### Calculated density, effective hole mass and volume per atom across crystals of three elements

Here we compare 16 crystals of three elements by their density, effective hole mass and volume per atom. Every value comes from an r2SCAN calculation in the unnamed plane-wave code.

```
crystal          structure  density (g/cm³)  hole mass (mₑ)  volume per atom (Å³)
TiSiO4               P-3m1              1.9            1.18                  20.1
CsPbCl3   cubic perovskite              4.0            0.21                  36.6
Cu3PS4               I-42m              4.2            0.48                  17.2
Ca3PbF8             P4/mmm              4.6            3.11                  14.3
BaHgSe2               R-3m              4.7            0.76                  44.1
Si3GeO8               P2/m              4.8            1.26                   8.2
Cd2SeS                 R3m              5.1            0.31                  27.1
YScO3               Pmn2_1              5.2            2.29                  11.7
In2CdF4             I4/mmm              5.3            2.31                  18.6
Zn2CdTe3              P3m1              5.6            0.24                  30.7
ZrGeO4              Pmn2_1              5.7            1.81                  11.1
Zn2SiO4               Pbam              5.8            1.17                   9.1
Ba3MoO6               C2/m              5.9            1.86                  16.9
YInO3                  R3c              6.1            2.11                  13.6
Cd5PbS6               C2/m              6.3            0.57                  21.3
Pb2TeSe             P4/mmm              8.0            0.11                  32.3
```

Crystals with a larger volume per atom mostly have a smaller effective hole mass. The trend does not hold for In2CdF4 and Zn2SiO4. The volume per atom of In2CdF4 (18.6 Å³) exceeds that of Zn2SiO4 (9.1 Å³), while the effective hole mass of In2CdF4 (2.31 mₑ) is larger than the 1.17 mₑ of Zn2SiO4. Ca3PbF8 and Si3GeO8 break the pattern too. Ca3PbF8 has the larger volume per atom, 14.3 Å³ against 8.2 Å³, yet its effective hole mass of 3.11 mₑ is larger than the 1.26 mₑ of Si3GeO8. With a volume per atom of 17.2 Å³ against 16.9 Å³, Cu3PS4 and Ba3MoO6 look alike, yet their effective hole masses differ clearly: 0.48 mₑ for Cu3PS4, 1.86 mₑ for Ba3MoO6.